Calculations with GPAW 26.7.0 at the PBE+D3(BJ) level supply the outward shift of the neighbours and maximum shift of a host atom of the 16 point defects in crystals that contain molybdenum assembled in the table.

```
crystal    crystal structure                                            defect  mean outward shift of neighbours (Å)  max. shift of a host atom (Å)
WMoTeSe3                P3m1        Se vacancy (site 2 of 3), cell of 23 atoms                                  -0.1                          0.095
VWMo2S8                 Pmm2  V-on-Mo antisite (site 2 of 2), cell of 24 atoms                                   0.0                          0.049
Mo2TeSe2S               P3m1        Se vacancy (site 2 of 2), cell of 23 atoms                                   0.0                          0.047
Mo4SeS7                   Pm         S vacancy (site 5 of 7), cell of 23 atoms                                   0.0                          0.038
WMoSeS3                 P3m1                W-on-Mo antisite, cell of 24 atoms                                   0.0                          0.005
WMoS4                  P-6m2                W-on-Mo antisite, cell of 24 atoms                                   0.0                          0.005
ReMo3S8                 Pmm2  S-on-Mo antisite (site 3 of 3), cell of 24 atoms                                   0.0                          0.056
VMoSe2S2               P-6m2                Mo-on-V antisite, cell of 24 atoms                                   0.0                          0.041
MoTeS                   P3m1         S vacancy (site 1 of 4), cell of 35 atoms                                   0.0                          0.130
WMoSe4                 P-6m2                Se-on-W antisite, cell of 24 atoms                                   0.1                          0.152
WMoSe2S2                P3m1                S-on-Mo antisite, cell of 24 atoms                                   0.1                          0.133
TaMoS4                 P-3m1                S-on-Mo antisite, cell of 36 atoms                                   0.1                          0.161
NbW2MoSe8               Pmm2  Se-on-W antisite (site 1 of 2), cell of 24 atoms                                   0.1                          0.183
NbMoSe4                P-6m2       Se vacancy (next to 3 Nb), cell of 23 atoms                                   0.2                          0.287
VMoS4                  P-6m2         S vacancy (next to 3 V), cell of 23 atoms                                   0.2                          0.512
VMoTe3S                 P3m1        Te vacancy (site 2 of 3), cell of 23 atoms                                   0.2                          1.778
```

The 4 crystals that contain vanadium have a mean maximum shift of a host atom of 0.595 Å, compared with 0.108 Å for the remainder. In most of these crystals a larger maximum shift of a host atom is matched by a larger outward shift of the neighbours, although this holds as a tendency rather than a rule. One pair that goes against it is the Se vacancy in WMoTeSe3 and the S vacancy in Mo4SeS7. Although the Se vacancy in WMoTeSe3 has the larger maximum shift of a host atom, 0.095 Å compared with 0.038 Å, its outward shift of the neighbours of -0.1 Å is smaller than the 0.0 Å of the S vacancy in Mo4SeS7.